We calculated ionisation energy, mean nearest-neighbour distance and surface energy for 8 films that contain gallium with PBEsol, running SIESTA 5.4.2. The values follow.

```
crystal	crystal structure	film	ionisation energy (eV)	mean nearest-neighbour distance (Å)	surface energy (J/m²)
GaInBiSb(11-20)	R3m	4.5 Å	4.530	2.719	0.35
GaInSb2(11-20)	P3m1	6.7 Å	4.827	2.707	0.45
GaInSbAs(11-20)	R3m	6.6 Å	4.707	2.593	0.48
GaAs(110)	zinc blende	6.0 Å	4.945	2.466	0.76
GaInP2(11-20)	P3m1	6.0 Å	5.418	2.402	0.71
GaCuSe2(110)	I-42d	7.9 Å	5.274	2.391	0.46
GaInO3(10-10)	P6_3/mmc	5.7 Å	6.325	1.971	0.97
Ga2O3(100)	C2/m	6.0 Å	7.080	1.878	0.66
```

Surface energy and ionisation energy tend to rise together in this table. An exception is GaAs(110). Its surface energy, 0.76 J/m², is higher than that of Ga2O3(100), 0.66 J/m², but its ionisation energy, 4.945 eV, is lower than the 7.080 eV of Ga2O3(100). For the 3 crystals that contain antimony, the surface energy averages 0.43 J/m². The remaining crystals average 0.71 J/m².